### Crystals that contain oxygen: net spin moments per atom

We compute the net spin moments per atom of 10 crystals that contain oxygen with r2SCAN, using VASP 6.6.1, and collect the results in the table. We take the crystal structures as relaxed with PBE+U and do not relax them again. The formula alone fixes the mean atomic mass, so the calculations do not affect it.

| crystal | net moment per atom (μB) | mean atomic mass (u) |
|---|---|---|
| NbMn6O12 (R-3) | 1.21 | 32.3 |
| Na5Mn7O16 (P2/m) | 0.79 | 27.0 |
| InFeCoO4 (Imma) | 0.28 | 41.9 |
| Fe3Bi4O6F6 (I-43m) | 0.21 | 63.9 |
| BaLaNiO4 (Cmcm) | 0.14 | 57.0 |
| MnCo2P2O8 (P2_1/c) | 0.00 | 27.9 |
| Ca4Fe6WO16 (Fmm2) | 0.00 | 34.6 |
| RbLi7Mn2O6 (C2/m) | 0.00 | 21.2 |
| Sr2CoSbO5 (Ima2) | 0.00 | 48.4 |
| CdNi2P2O8 (Fddd) | 0.00 | 32.3 |

The mean atomic mass does not follow the net spin moment per atom in any clear way here. For the 4 crystals that contain manganese, the mean net spin moment per atom is 0.50 μB, while the remaining crystals average 0.11 μB.